We calculated the band gap, electronic permittivity and maximum zone-centre phonon frequency without LO shift of 6 crystals that contain bismuth with r2SCAN, using the unnamed plane-wave code, and the results are collected in the table.

| crystal | structure | band gap (eV) | electronic relative permittivity | max. phonon at Γ, no LO shift (cm⁻¹) |
|---|---|---|---|---|
| NaZr2BiO6 | R3 | 3.707 | 4.76 | 774.7 |
| NbBiO4 | P-1 | 3.049 | 5.74 | 885.6 |
| SrBiSbO6 | P312 | 2.285 | 3.66 | 642.8 |
| BaBiAsO6 | P312 | 2.214 | 3.81 | 657.9 |
| CaBiAsO6 | P312 | 2.202 | 3.95 | 663.4 |
| NaLi2Bi3S6 | C2/m | 1.797 | 8.26 | 262.6 |

The band gap spans from 1.797 eV for NaLi2Bi3S6 up to 3.707 eV for NaZr2BiO6. As a rule, though not a strict one, the crystals with a larger band gap are also those with a higher maximum zone-centre phonon frequency without LO shift. SrBiSbO6 does not fit this tendency: its band gap is larger than that of CaBiAsO6 (2.285 eV against 2.202 eV), yet its maximum zone-centre phonon frequency without LO shift is lower (642.8 cm⁻¹ against 663.4 cm⁻¹).